The table gives distance to the site's neighbours and density of states near the Fermi level of 8 point defects in crystals that contain tin. These are calculated values, obtained with LDA in CP2K.

| crystal | crystal structure | defect | mean distance to neighbours (Å) | DOS within 0.4 eV of the Fermi level (states/eV per atom) |
|---|---|---|---|---|
| MoSnSe4 | P-6m2 | Bi-doped, cell of 24 atoms | 2.81 | 0.3 |
| Si2GeSn | P3m1 | 25% In | 2.72 | 0.2 |
| SiGe5Sn2 | R3m | 12.5% Bi | 2.69 | 0.1 |
| GeSn | Pmma | 6.25% In | 2.65 | 0.1 |
| SiGeSn2 | R3m | 25% In | 2.61 | 0.2 |
| Si3Ge4Sn | P3m1 | Al-doped, cell of 32 atoms | 2.40 | 0.1 |
| SnO | – | 25% N, sheet | 2.16 | 0.4 |
| Si5Ge2SnC2 | R3m | 16.7% B | 2.12 | 0.2 |

Knowing the density of states near the Fermi level of a crystal in this table does not help predict its distance to the site's neighbours. Bi-doped MoSnSe4 has the largest distance to the site's neighbours in the table, at 2.81 Å. Si5Ge2SnC2 with 16.7% B has the smallest, at 2.12 Å.